## Calculated electron affinity and band gap of sheets that contain oxygen

Below are 8 sheets that contain oxygen with their electron affinity and band gap. The values come from calculations with LDA, run in GPAW. The structures come from an earlier relaxation with r2SCAN+rVV10.

```json
[
  {"crystal": "CdH2O2", "form": "2 layers", "electron affinity (eV)": 2.59, "band gap (eV)": 1.89},
  {"crystal": "SnPHO3", "form": "2 layers", "electron affinity (eV)": 2.44, "band gap (eV)": 3.58},
  {"crystal": "B2O3", "form": "2 layers", "electron affinity (eV)": 2.73, "band gap (eV)": 4.72},
  {"crystal": "GeO", "form": "2 layers", "electron affinity (eV)": 4.00, "band gap (eV)": 1.23},
  {"crystal": "PbO", "form": "2 layers", "electron affinity (eV)": 2.74, "band gap (eV)": 2.32},
  {"crystal": "SnO", "form": "single layer", "electron affinity (eV)": 3.14, "band gap (eV)": 2.52},
  {"crystal": "MoO3", "form": "2 layers", "electron affinity (eV)": 6.97, "band gap (eV)": 1.77},
  {"crystal": "HfSnO3", "form": "single layer", "electron affinity (eV)": 2.32, "band gap (eV)": 3.41}
]
```

The electron affinity ranges from 2.32 eV for HfSnO3 to 6.97 eV for MoO3. The electron affinity and the band gap tend to move in opposite directions. A larger electron affinity mostly goes with a smaller band gap.

B2O3 is an exception. Its electron affinity is larger than that of HfSnO3 (2.73 eV against 2.32 eV). But its band gap is larger: 4.72 eV against 3.41 eV. Compare B2O3 (electron affinity 2.73 eV) with PbO (electron affinity 2.74 eV). The electron affinity is nearly the same. The band gap is not: 4.72 eV against 2.32 eV.